**Films with (110) faces: ionisation energy, minimum direct gap and electron affinity**

Calculated values of ionisation energy, minimum direct gap and electron affinity are given below for 8 films with (110) faces. All calculations used r2SCAN and were run in VASP. The geometries used here are those obtained from an earlier relaxation with PBEsol.

```
crystal         crystal structure                    film  ionisation energy (eV)  minimum direct gap (eV)  electron affinity (eV)
Mg2Sn(110)           antifluorite                   9.5 Å                    3.84                    0.581                     3.3
CaH2(110)                fluorite                  17.1 Å                    2.95                    0.892                     2.1
LiZn2CuP2(110)                  –  8 Å, Cu at the surface                    4.67                    1.002                     3.7
ScAlN2(110)                P4/mmm                  10.7 Å                    3.76                    1.730                     2.0
LiGaS2(110)                Pna2_1                  10.1 Å                    5.46                    2.273                     3.2
CdTe(110)             zinc blende                   4.6 Å                    5.56                    2.404                     3.2
NbGaO4(110)                  C2/m                  10.8 Å                    7.49                    3.900                     3.6
ZrSiO4(110)                     –   9 Å, O at the surface                    8.19                    4.941                     3.4
```

On the whole, crystals with a larger minimum direct gap also have a higher ionisation energy. Compare CaH2(110) with Mg2Sn(110): minimum direct gap 0.892 eV against 0.581 eV, ionisation energy 2.95 eV against 3.84 eV. Here the larger minimum direct gap comes with a lower ionisation energy, contrary to the tendency. For minimum direct gap, the extremes are ZrSiO4(110) at 4.941 eV and Mg2Sn(110) at 0.581 eV, the former being the largest and the latter the smallest in the table.